# Calculated volume per atom and density of crystals that contain gold

The volume per atom and density were calculated for 7 crystals that contain gold. The method is PBE. The program is the unnamed code. The mean atomic mass comes from the formula, not from the calculations.

```
crystal,structure,mean atomic mass (u),volume per atom (Å³),density (g/cm³)
Au2W,Pn-3m,192.59,32.38,9.9
AuS2,Pnnm,87.03,23.66,6.1
Au2Sb,Immm,171.90,20.71,13.8
TaAu3P,P6_3/mmc,160.57,18.57,14.4
AgAu2,Immm,167.27,17.98,15.4
AuIr,Pmma,194.59,16.41,19.7
AuRh2,cubic Laves,134.26,16.05,13.9
```

Crystals with a higher density mostly have a smaller volume per atom. The tendency does not hold for AgAu2 and AuRh2. The density of AgAu2 is higher (15.4 g/cm³, against 13.9 g/cm³ for AuRh2). Its volume per atom is larger (17.98 Å³, against 16.05 Å³). Why is AgAu2 denser than AuRh2 although its atoms take more room? Its atoms are heavier on average: 167.27 u against 134.26 u. Density is mean atomic mass over volume per atom, so this decides it. PBE usually gives volumes slightly larger than measured. So its densities are slightly too low.